The effective electron mass, mean nearest-neighbour distance and minimum direct gap of crystals of three elements from calculation

For 9 crystals of three elements, the effective electron mass, mean nearest-neighbour distance and minimum direct gap listed in the table are results of calculations carried out with VASP at the PBE level. The mean atomic mass requires no calculation, since it is fixed by the formula of each crystal.

| crystal | structure | electron mass (mₑ) | mean atomic mass (u) | mean nearest-neighbour distance (Å) | minimum direct gap (eV) |
|---|---|---|---|---|---|
| TiSiO4 | Pmn2_1 | 1.2 | 23 | 1.8362 | 1.641 |
| Sc2BN3 | P6_3mc | 0.4 | 24 | 1.8333 | 2.413 |
| Si3SnO8 | P-4 | 0.8 | 28 | 1.6608 | 3.827 |
| MgGeO3 | R32 | 0.3 | 29 | 1.9530 | 2.827 |
| Na4SnO4 | P-1 | 0.4 | 31 | 2.1539 | 2.129 |
| CuBiF4 | R-3m | 0.9 | 58 | 2.3523 | 0.769 |
| YIn4N5 | I4/m | 0.1 | 62 | 2.3074 | 0.629 |
| Sc2GeSe4 | I-4m2 | 0.5 | 68 | 2.6927 | 0.727 |
| MgHgS2 | P-4m2 | 0.2 | 72 | 2.5003 | 1.078 |

In most of these crystals a larger mean nearest-neighbour distance is matched by a higher mean atomic mass, although this holds as a tendency rather than a rule. A counterexample is provided by TiSiO4, whose mean nearest-neighbour distance is larger than that of Si3SnO8 (1.8362 Å against 1.6608 Å) while its mean atomic mass is lower (23 u against 28 u). At one end of the range of mean nearest-neighbour distances stands Sc2GeSe4 with 2.6927 Å, at the other Si3SnO8 with 1.6608 Å.